**Maximum shift of a host atom, outward shift of the neighbours and gap between filled and empty levels in a set of tellurium vacancies**

The maximum shift of a host atom, outward shift of the neighbours and gap between filled and empty levels tabulated here were calculated for 19 tellurium vacancies. The calculations used r2SCAN and were run in the unnamed plane-wave code.

```
crystal,crystal structure,defect,max. shift of a host atom (Å),mean outward shift of neighbours (Å),gap between filled and empty levels (eV)
BaTe,CsCl type,"Te vacancy, cell of 31 atoms",0.259,0.176,0.0
MgZn2Te3,Imm2,"Te vacancy (next to 2 Mg and 2 Zn), cell of 29 atoms",0.991,-0.301,2.0
Zn5CdTe6,Cm,"Te vacancy (site 3 of 6), cell of 23 atoms",1.333,-0.024,1.6
ZrGeTe4,Cmc2_1,"Te vacancy (site 1 of 4), cell of 35 atoms",0.711,-0.169,0.8
Bi3SbTe5Se,–,"Te vacancy (site 5 of 5), sheet, cell of 19 atoms",0.295,-0.097,0.6
GaCuHg2Te4,I-4,"Te vacancy, cell of 31 atoms",1.709,-0.097,0.4
HgCdTe2,Cm,"Te vacancy (site 6 of 6), cell of 35 atoms",2.364,-0.223,0.7
WTeSe,–,"Te vacancy, sheet, cell of 35 atoms",0.232,-0.107,1.2
Sn3PbTe4,Pm-3m,"Te vacancy (next to 2 Pb and 4 Sn), cell of 31 atoms",0.262,-0.106,0.0
In2CuAgTe2Se2,C2,"Te vacancy, cell of 31 atoms",1.197,-0.381,0.2
Sn3Te2S,P-3m1,"Te vacancy, cell of 23 atoms",0.550,-0.186,0.3
Bi5SbTe9,–,"Te vacancy (site 5 of 9), sheet, cell of 29 atoms",0.421,-0.106,0.8
Cd3Hg3Te5S,Cm,"Te vacancy (site 3 of 5), cell of 35 atoms",1.830,-0.188,0.7
ZnHg2Te3,Cm,"Te vacancy (site 3 of 6), cell of 23 atoms",1.454,-0.130,0.8
Zn5Te2S3,C2,"Te vacancy, cell of 39 atoms",0.896,-0.164,2.2
La5AgTe8,I-4,"Te vacancy (site 1 of 2), cell of 27 atoms",2.142,0.124,0.0
Zn3CdHg3Te7,R3m,"Te vacancy (site 2 of 7), cell of 41 atoms",0.992,-0.433,0.3
MgZnCdTe3,P3m1,"Te vacancy (next to 4 Mg), cell of 47 atoms",0.523,-0.333,1.3
Pb4TeS3,Amm2,"Te vacancy, cell of 31 atoms",0.440,-0.174,0.2
```

Within this set, knowing the maximum shift of a host atom of a crystal says little about its outward shift of the neighbours. Although the maximum shift of a host atom of the Te vacancy in BaTe (0.259 Å) is close to that of the Te vacancy in Sn3PbTe4 (0.262 Å), their outward shifts of the neighbours differ markedly: 0.176 Å against -0.106 Å. At 0.176 Å, the outward shift of the neighbours of the Te vacancy in BaTe exceeds that of every other entry, and at -0.433 Å, the outward shift of the neighbours of the Te vacancy in Zn3CdHg3Te7 is below all the rest.